Table of density of states near the Fermi level and Fermi velocity for crystals of the CsCl type

For 8 crystals of the CsCl type, the density of states near the Fermi level and Fermi velocity given here come from PBE+SOC calculations run in Elk. Before these calculations, all structures had been relaxed with PBE. Values of mean atomic mass come from the chemical formula rather than from the calculations.

\begin{tabular}{lrrr}
\hline
crystal & DOS within 0.2 eV of the Fermi level (states/eV per atom) & mean atomic mass (u) & mean Fermi velocity (×10⁵ m/s) \\
\hline
NbV & 1.9 & 71.92 & 3.870 \\
TiNb & 2.0 & 70.39 & 3.716 \\
FePd & 1.5 & 81.13 & 2.297 \\
NbW & 0.6 & 138.37 & 7.823 \\
SrTl & 0.6 & 146.00 & 7.114 \\
SrCd & 0.7 & 100.02 & 5.507 \\
SrHg & 0.7 & 144.11 & 5.311 \\
SrMg & 0.9 & 55.96 & 4.627 \\
\hline
\end{tabular}

For the 4 crystals that contain strontium, the mean density of states near the Fermi level comes to 0.7 states/eV per atom, while the other crystals give 1.5 states/eV per atom. A higher density of states near the Fermi level generally goes with a lower Fermi velocity across these crystals. The tendency does not hold for NbV and FePd. With a higher density of states near the Fermi level (1.9 states/eV per atom against 1.5 states/eV per atom), NbV still has a higher Fermi velocity (3.870 ×10⁵ m/s against 2.297 ×10⁵ m/s).